**Volume per atom and density in a set of crystals of space group P2_1/c that contain oxygen**

I used MACE 0.3.16 with MACE-MPA-0 to calculate the volume per atom and density of 10 crystals of space group P2_1/c that contain oxygen, and the table lists the results. I obtained the mean atomic mass from the formula, not from the calculations.

```json
[
  {"crystal": "TaNO", "volume per atom (Å³)": 10.9, "mean atomic mass (u)": 70, "density (g/cm³)": 10.75},
  {"crystal": "TaIrO4", "volume per atom (Å³)": 10.6, "mean atomic mass (u)": 73, "density (g/cm³)": 11.41},
  {"crystal": "CaBHO3", "volume per atom (Å³)": 11.0, "mean atomic mass (u)": 17, "density (g/cm³)": 2.51},
  {"crystal": "CaMgO4", "volume per atom (Å³)": 11.6, "mean atomic mass (u)": 21, "density (g/cm³)": 3.07},
  {"crystal": "LuScAl2O6", "volume per atom (Å³)": 11.2, "mean atomic mass (u)": 37, "density (g/cm³)": 5.48},
  {"crystal": "Mg3WO6", "volume per atom (Å³)": 10.8, "mean atomic mass (u)": 35, "density (g/cm³)": 5.45},
  {"crystal": "CaLa2TiO6", "volume per atom (Å³)": 13.8, "mean atomic mass (u)": 46, "density (g/cm³)": 5.55},
  {"crystal": "RbPH2O4", "volume per atom (Å³)": 14.2, "mean atomic mass (u)": 23, "density (g/cm³)": 2.67},
  {"crystal": "ZrO2", "volume per atom (Å³)": 12.3, "mean atomic mass (u)": 41, "density (g/cm³)": 5.54},
  {"crystal": "CaMg2WO6", "volume per atom (Å³)": 12.0, "mean atomic mass (u)": 37, "density (g/cm³)": 5.10}
]
```

TaIrO4 has the highest density in the table, at 11.41 g/cm³, while CaBHO3 has the lowest, at 2.51 g/cm³. Where one crystal has a higher density than another, its mean atomic mass is in most cases higher too. CaMgO4 does not fit this tendency: its density is higher than that of RbPH2O4 (3.07 g/cm³ against 2.67 g/cm³), yet its mean atomic mass is lower (21 u against 23 u). RbPH2O4 is the less dense of the two even though its atoms are heavier. The reason is that they take up more room, with a volume per atom of 14.2 Å³ against 11.6 Å³ for CaMgO4. Taking the 4 crystals that contain calcium as a group, I obtain a mean density of 4.06 g/cm³, against 6.88 g/cm³ for all other entries.